## Calculated formation energies of crystals that contain germanium

We calculated the formation energies of 10 crystals that contain germanium with PBE. The calculations were run in VASP 6.6.1. The results are in the table. The column with the mean atomic mass needs no calculation. The formula is enough to find it.

\begin{tabular}{lrrr}
\hline
crystal & structure & mean atomic mass (u) & formation energy (eV/atom) \\
\hline
Si3GeO8 & P-4 & 23.7 & -2.50 \\
HfSiGeSnO8 & P-1 & 43.8 & -2.24 \\
Si6GeSn & P3m1 & 45.0 & 0.10 \\
Ni8Si7Ge & Cm & 46.2 & -0.47 \\
BaFe9Ge2 & I4\_1/amd & 65.4 & 0.10 \\
SmMn2Ni4Ge4 & I-42m & 71.4 & -0.30 \\
VWSi2Ge2 & Cmmm & 72.7 & -0.19 \\
W3MoSi7Ge & I4mm & 76.4 & -0.31 \\
Ge2Sn5C3 & Imm2 & 77.5 & 0.62 \\
Ge2Sn2Pb3C3 & P3m1 & 104.0 & 0.87 \\
\hline
\end{tabular}

The formation energy is highest for Ge2Sn2Pb3C3, at 0.87 eV/atom. It is lowest for Si3GeO8, at -2.50 eV/atom. The formation energy and the mean atomic mass tend to rise together. A crystal with a higher formation energy usually has a higher mean atomic mass too. Si6GeSn does not fit the trend when compared with W3MoSi7Ge. It has the higher formation energy of the two (0.10 eV/atom and -0.31 eV/atom). However, its mean atomic mass is lower (45.0 u and 76.4 u). These results say nothing about whether the crystals can be made. Some of them exist only on paper.